Below are 10 crystals of three elements. We calculated their density and formation energy with r2SCAN, using VASP 6.6.1. The column with mean atomic mass is not a result of the calculations. It follows directly from the formula.

| crystal | structure | mean atomic mass (u) | density (g/cm³) | formation energy (eV/atom) |
|---|---|---|---|---|
| NiAu2Sn | Heusler | 143 | 14.056 | 0.11 |
| CdHgAs4 | P222_1 | 102 | 6.580 | −0.06 |
| CdHgP4 | F222 | 73 | 5.373 | −0.07 |
| Ti2AlCu | P3m1 | 47 | 5.014 | −0.09 |
| TaWMo | Cmmm | 154 | 15.500 | −0.11 |
| W3Si4Ge2 | Cm | 90 | 10.688 | −0.14 |
| CoPtSi2 | Pmc2_1 | 78 | 9.759 | −0.60 |
| Cd4SnSe5 | R-3m | 96 | 6.718 | −0.60 |
| MgNi2O4 | spinel | 29 | 4.949 | −1.63 |
| Na2PdF6 | Fm-3m | 30 | 3.806 | −2.17 |

TaWMo has the highest density in the table, with 15.500 g/cm³. Na2PdF6 has the lowest density, with 3.806 g/cm³. Crystals with a higher density tend to have a higher mean atomic mass as well. Compare W3Si4Ge2 (density 10.688 g/cm³, mean atomic mass 90 u) with CdHgAs4 (density 6.580 g/cm³, mean atomic mass 102 u). W3Si4Ge2 has the higher density, yet the lower mean atomic mass. CdHgAs4 has the heavier atoms, but it is the less dense crystal. The reason is the space per atom. It is 25.8 Å³ for CdHgAs4 and 14.0 Å³ for W3Si4Ge2. Density is mean atomic mass over volume per atom.